**Crystals of space group P2/m that contain sulfur: mean nearest-neighbour distance, density and lattice parameter b**

We calculated the mean nearest-neighbour distance, density and lattice parameter b of 15 crystals of space group P2/m that contain sulfur with PBE, using VASP, and list them in the table. The mean atomic mass in the table is not a result of the calculations but follows directly from the formula.

| crystal | mean nearest-neighbour distance (Å) | density (g/cm³) | b (Å) | mean atomic mass (u) |
|---|---|---|---|---|
| Pb4Te2SeS | 3.115 | 7.793 | 4.4810 | 149.38 |
| Pb4TeSeS2 | 3.050 | 7.653 | 4.3854 | 137.44 |
| Sn4Te2SeS | 3.035 | 5.920 | 4.3730 | 105.13 |
| Pb6Se5S | 3.074 | 7.824 | 4.3719 | 139.18 |
| ZnHgPb6S8 | 2.653 | 6.836 | 4.2964 | 110.35 |
| MgSnPb4S6 | 2.844 | 6.385 | 4.1375 | 97.01 |
| Ge4Te2SeS | 2.841 | 5.636 | 4.0950 | 82.09 |
| Mg3Sn3Se2S4 | 2.810 | 4.351 | 4.0128 | 59.60 |
| Ge6Se5S | 2.796 | 5.361 | 3.9798 | 71.89 |
| Na2LiSb3S6 | 2.669 | 3.984 | 3.9476 | 50.88 |
| Na2LiSc3S6 | 2.556 | 2.823 | 3.8061 | 31.68 |
| GaCdS2Cl | 2.497 | 3.887 | 3.5319 | 56.34 |
| Li2ScTaS4 | 2.543 | 4.519 | 3.4957 | 46.00 |
| Sc4S3O3 | 2.261 | 3.359 | 3.3585 | 32.40 |
| NaW2S4 | 2.506 | 6.286 | 3.2673 | 74.13 |

Of the crystals in the table, Pb4Te2SeS has the largest lattice parameter b, at 4.4810 Å, while NaW2S4 has the smallest, at 3.2673 Å. On the whole, the mean nearest-neighbour distance is larger where the lattice parameter b is larger, although the rule is not strict. ZnHgPb6S8 and Mg3Sn3Se2S4 provide a counterexample. The lattice parameter b of ZnHgPb6S8 is larger (4.2964 Å against 4.0128 Å), but the mean nearest-neighbour distance of ZnHgPb6S8 is smaller (2.653 Å against 2.810 Å). The series Ge4Te2SeS 4.0950 Å, Sn4Te2SeS 4.3730 Å, Pb4Te2SeS 4.4810 Å changes only one element, each time for the next one down the group, and the lattice parameter b grows with every step.